**Computed maximum shift of a host atom and defect formation energy for aluminium vacancies**

Here we look at 9 aluminium vacancies. For each one, PBEsol calculations in VASP 6.6.1 gave the maximum shift of a host atom and defect formation energy shown in the table.

\begin{tabular}{lrrrr}
\hline
crystal & crystal structure & defect & max. shift of a host atom (Å) & defect formation energy (eV) \\
\hline
Al & P6\_3/mmc & Al vacancy (site 1 of 2), cell of 35 atoms & 0.04 & 0.78 \\
AlPt & P2\_13 & Al vacancy, cell of 31 atoms & 0.07 & 1.16 \\
TiAl2 & Cmcm & Al vacancy (next to 8 Al and 4 Ti), cell of 35 atoms & 0.08 & 1.78 \\
Al7Co & P-6m2 & Al vacancy (site 1 of 4), cell of 31 atoms & 0.17 & 1.95 \\
BaAlAgH6 & F-43m & Al vacancy, cell of 35 atoms & 0.34 & 2.26 \\
AlIn2Sb3 & I-4m2 & Al vacancy, cell of 29 atoms & 0.38 & 2.28 \\
AlBN2 & P-4m2 & Al vacancy, cell of 63 atoms & 0.14 & 7.02 \\
Al2CuO4 & Imma & Al vacancy (4-fold site), cell of 27 atoms & 0.29 & 8.33 \\
ScAl3In2N6 & P3m1 & Al vacancy (site 1 of 3), cell of 35 atoms & 0.42 & 8.90 \\
\hline
\end{tabular}

Start with the extremes: the maximum shift of a host atom is largest for the Al vacancy in ScAl3In2N6, at 0.42 Å, and smallest for the Al vacancy in Al, at 0.04 Å. There is a clear tendency in the table. Crystals whose defect formation energy is higher usually have a maximum shift of a host atom that is larger. An exception is the Al vacancy in AlBN2: its defect formation energy is higher than that of the Al vacancy in BaAlAgH6 (7.02 eV against 2.26 eV), yet its maximum shift of a host atom is smaller (0.14 Å against 0.34 Å). Each defect is neutral, and any atom added or removed comes from or goes to the pure element.